## Computed formation energy, density and lattice parameter a for crystals of space group Imma that contain sulfur

The 10 crystals of space group Imma that contain sulfur in the table below were treated with PBEsol in Quantum ESPRESSO 7.5, and their calculated formation energy, density and lattice parameter a are listed. Mean atomic masses were computed from the chemical formulae and do not depend on the calculations.

| crystal | formation energy (eV/atom) | density (g/cm³) | a (Å) | mean atomic mass (u) |
|---|---|---|---|---|
| CaMgS2 | -1.82 | 2.678 | 7.6716 | 32.1 |
| Pb4SeS3 | -0.55 | 7.915 | 5.9501 | 125.5 |
| MgZnSiS4 | -0.78 | 3.153 | 7.0630 | 35.1 |
| PtSnS4 | -0.45 | 5.595 | 7.1063 | 73.7 |
| MgZnGeS4 | -0.65 | 3.569 | 7.2655 | 41.5 |
| Fe2PS5 | -0.18 | 3.709 | 6.1954 | 37.9 |
| K2Li2SeS | -1.24 | 2.524 | 6.1589 | 33.9 |
| TiSnS4 | -0.83 | 3.838 | 6.8556 | 49.1 |
| Pb4Se3S | -0.58 | 8.288 | 6.0097 | 137.2 |
| Pb2SeS | -0.54 | 8.079 | 8.4850 | 131.4 |

The mean atomic mass gives no useful indication of the lattice parameter a for the crystals listed here.

Not all of the crystals listed need be obtainable in practice. Calculations such as these do not address that question, and some of the structures exist only on paper.